## Results for crystals that contain aluminium: band gap and mean nearest-neighbour distance

The band gap and mean nearest-neighbour distance of 7 crystals that contain aluminium were obtained from RPBE calculations performed with VASP and are collected in the table.

```
crystal,band gap (eV),mean nearest-neighbour distance (Å)
Al2RhIr (P4/mmm),0.00,2.6152
TiAlW (P-6m2),0.00,2.6607
AlAg (Pmmn),0.00,2.7376
AlInAsP (P3m1),0.62,2.5212
AlP (zinc blende),1.75,2.3981
Al5InN6 (P31m),2.86,1.9304
Al2Sn (P6_222),0.00,2.9878
```

The extremes of the mean nearest-neighbour distance are given by Al2Sn with 2.9878 Å at the upper end and by Al5InN6 with 1.9304 Å at the lower end. A larger mean nearest-neighbour distance is, in most cases, accompanied by a smaller band gap.